**Calculated electron affinity and minimum direct gap for films with (110) faces**

For 10 films with (110) faces, the electron affinity and minimum direct gap were calculated with PBE+D3 in Quantum ESPRESSO 7.5 and are given in the table. All structures had been relaxed with PBEsol before the values were calculated.

| crystal | crystal structure | film | electron affinity (eV) | minimum direct gap (eV) |
|---|---|---|---|---|
| LiH(110) | rock salt | 18.3 Å | 1.4 | 2.93 |
| In2SbP(110) | – | 8 Å, Sb at the surface | 3.7 | 0.71 |
| InP(110) | – | 8 Å, P at the surface | 3.9 | 1.32 |
| GeSn(110) | zinc blende | 10.8 Å, H-capped | 3.9 | 0.55 |
| InAs(110) | zinc blende | 8.6 Å | 4.0 | 0.86 |
| MgGeAs2(110) | I-42d | 10.6 Å | 4.3 | 0.93 |
| AlAs(110) | zinc blende | 16.1 Å | 4.3 | 1.55 |
| AgCl(110) | rock salt | 9.6 Å | 4.5 | 0.99 |
| In2PN(110) | – | 8 Å, N at the surface | 4.6 | 0.36 |
| SnSe2(110) | I-42d | 10.2 Å | 4.8 | 1.13 |

The largest electron affinity in the table is found for SnSe2(110) (4.8 eV), the smallest for LiH(110) (1.4 eV). For these crystals, the minimum direct gap shows no clear dependence on the electron affinity.